Results for crystals of space group Cm: band gap, effective electron mass and effective hole mass

I computed the band gap, effective electron mass and effective hole mass for 8 crystals of space group Cm with PBE, using VASP 6.6.1, and collect the results in the following table.

```
crystal	band gap (eV)	electron mass (mₑ)	hole mass (mₑ)
MgZnCd2O4	0.57	0.1	0.4
Al3GaB2P6	0.71	0.3	0.4
RbNaAu6S4	1.06	0.4	1.9
Sc4AlInSb6	0.89	0.6	0.8
TaNbS5	0.60	0.6	1.0
ZnSn2O3	1.15	0.8	1.1
NaZr2HO5	2.87	1.4	1.7
Sc2HfGeO7	4.30	1.6	3.3
```

In this table Sc2HfGeO7 has the largest effective electron mass, 1.6 mₑ, and MgZnCd2O4 the smallest, 0.1 mₑ. Crystals with a larger band gap mostly have a larger effective electron mass as well.

One counterexample is RbNaAu6S4 compared with TaNbS5. Its band gap is larger (1.06 eV versus 0.60 eV), while its effective electron mass is smaller (0.4 mₑ versus 0.6 mₑ). Split into two groups, the table gives a mean effective electron mass of 1.0 mₑ for the 4 crystals that contain oxygen and 0.5 mₑ for all others.